Using VASP 6.6.1 and r2SCAN, we calculated the density of states near the Fermi level and maximum atomic spin moment for 16 manganese-doped crystals, and the table shows the results. Before these calculations, the structures had been relaxed with PBEsol.

```
crystal   crystal structure                                                              defect  DOS within 0.4 eV of the Fermi level (states/eV per atom)  max. spin moment of an atom (μB)
Fe3O4                 Fd-3m                                          Mn-doped, cell of 28 atoms                                                       0.59                             4.368
FePd3            Cu3Au type                                          Mn-doped, cell of 32 atoms                                                       0.69                             4.059
SiGe3Sn4               P3m1  Mn-doped, +3% biaxial strain in the (0001) plane, cell of 32 atoms                                                       0.19                             3.891
Ge2Sn                  P3m1                                          Mn-doped, cell of 24 atoms                                                       0.17                             3.715
AlPt                  P2_13                                          Mn-doped, cell of 32 atoms                                                       0.17                             3.702
TaNbCr4               F-43m                                          Mn-doped, cell of 24 atoms                                                       0.80                             3.598
AlCoCu2                P4mm                                          Mn-doped, cell of 32 atoms                                                       0.50                             3.547
Mo2C                  P-31m                                          Mn-doped, cell of 27 atoms                                                       0.58                             3.129
Si                 I4_1/amd                                          Mn-doped, cell of 32 atoms                                                       0.34                             3.059
Hf3TiC4                Cmmm                                          Mn-doped, cell of 32 atoms                                                       0.13                             2.901
Fe11Si5               Pm-3m                                          Mn-doped, cell of 32 atoms                                                       0.68                             2.777
Fe3Ge              P6_3/mmc                                          Mn-doped, cell of 24 atoms                                                       0.54                             2.773
Fe2As                P4/nmm                                          Mn-doped, cell of 24 atoms                                                       0.77                             2.747
ZnAl4Ni                I422                                          Mn-doped, cell of 24 atoms                                                       0.38                             2.525
W                     Pm-3n                                          Mn-doped, cell of 32 atoms                                                       0.41                             2.510
Fe5Si3             P6_3/mcm                                          Mn-doped, cell of 32 atoms                                                       0.64                             2.282
```

In this table, maximum atomic spin moment and density of states near the Fermi level show no clear connection. No crystal in the table exceeds the density of states near the Fermi level of Mn-doped TaNbCr4, at 0.80 states/eV per atom, and none falls below that of Mn-doped Hf3TiC4, at 0.13 states/eV per atom.